## Density and mean nearest-neighbour distance of crystals of space group Pm

The calculations cover 17 crystals of space group Pm. They were run with PET-OMat-S in UPET. The table collects the resulting density and mean nearest-neighbour distance. The mean atomic mass follows from the formula, not from the calculations.

```
crystal,density (g/cm³),mean nearest-neighbour distance (Å),mean atomic mass (u)
AlGa2AsN2,4.77,2.0162,44.9
Mg3CdO4,3.88,2.0137,31.2
InB3N4,4.76,1.5701,25.4
Ga2In2BiSbAs2,5.75,2.5980,106.2
HfTi3Si4,5.80,2.5126,54.3
Zr3HfSi3Ge,7.06,2.6237,76.1
GaInAsP,4.82,2.4603,72.6
ZrHf2N4,7.42,2.0549,72.0
Ta3NbO10,6.64,1.9480,56.8
TiCoPt2Si4,8.64,2.4097,76.2
TaNb2MoAs8,8.09,2.6211,88.5
Y3Sc4InN8,5.40,2.2886,42.1
TaVO5,5.70,1.8559,44.6
Ga3InSb2As2,5.21,2.5922,89.7
CdHgTeSe,6.45,2.7539,129.9
K2La2SiC3O12,3.45,1.6149,30.6
FePt3B4,13.86,2.0095,85.5
```

Of all crystals in the table, CdHgTeSe has the largest mean nearest-neighbour distance, at 2.7539 Å. The smallest mean nearest-neighbour distance belongs to InB3N4, at 1.5701 Å. The mean nearest-neighbour distance and the mean atomic mass tend to go together. A larger mean nearest-neighbour distance mostly comes with a higher mean atomic mass. HfTi3Si4 and FePt3B4 do not fit the tendency. HfTi3Si4 has a larger mean nearest-neighbour distance (2.5126 Å, against 2.0095 Å for FePt3B4). Its mean atomic mass is lower all the same (54.3 u, against 85.5 u).